### Crystals that contain tellurium compared by formation energies

This table covers 15 crystals that contain tellurium. Its columns give the formation energies, computed with PBE+D3(BJ) using GPAW. The mean atomic mass needs no calculation of this kind. You can read it off the formula.

```
crystal     structure  mean atomic mass (u)  formation energy (eV/atom)
HfTeSe           C2/m                128.35                      -1.072
W3TeS5             Cm                 93.27                      -0.803
MoTeSe             Cm                100.84                      -0.466
GaInTeSe2         R3m                 94.02                      -0.355
NbPtTe2Se2       P2/m                116.85                      -0.335
SbTeI          P2_1/c                125.42                      -0.328
NiTe2            Pa-3                104.63                      -0.241
TiSn3Te8        P-3m1                118.73                      -0.236
Bi3SbTe5Se         Pm                146.57                      -0.211
Bi4Sb2Te9          Cm                148.52                      -0.188
TaAlTe4         P-6m2                119.72                      -0.187
GeSnTe2S2          Pm                 85.11                      -0.181
Sb2Te2Se           Pm                115.54                      -0.169
Sb4Te5S            Pm                115.71                      -0.143
ReTeS            P3m1                115.29                      -0.091
```

Sorting by formation energy does not sort the mean atomic mass. The two look unrelated in this set of crystals. ReTeS has the highest formation energy here, -0.091 eV/atom. HfTeSe has the lowest, -1.072 eV/atom.